# Table of effective hole mass and band gap for crystals of space group P1 that contain oxygen

For 7 crystals of space group P1 that contain oxygen, we calculated the effective hole mass and band gap with mBJ, using VASP. The results are collected in the table. For the structure relaxation, PBEsol was used, which is not the method behind the values shown here. Unlike the other columns, the mean atomic mass comes straight from the formula and not from the calculations.

| crystal | hole mass (mₑ) | mean atomic mass (u) | band gap (eV) |
|---|---|---|---|
| Mg2Zn4CdSnO8 | 2.29 | 41.8 | 1.759 |
| Si3GeAs4SeO | 0.35 | 55.2 | 0.831 |
| SiGe3As4O2 | 0.55 | 57.8 | 1.063 |
| ZrSi2GeN4O2 | 1.88 | 30.8 | 4.325 |
| WMo3O12 | 2.84 | 41.5 | 2.218 |
| Si3GeAs4O2 | 0.64 | 48.9 | 1.323 |
| GaInP2N4O2 | 2.29 | 33.5 | 4.094 |

If you compare the effective hole mass and the band gap column, you will see that a larger effective hole mass mostly goes with a larger band gap. One exception is WMo3O12, whose effective hole mass of 2.84 mₑ is larger than the 1.88 mₑ of ZrSi2GeN4O2, whilst its band gap, 2.218 eV, is smaller than 4.325 eV. The 3 crystals that contain arsenic have a mean effective hole mass of 0.51 mₑ, the others one of 2.33 mₑ.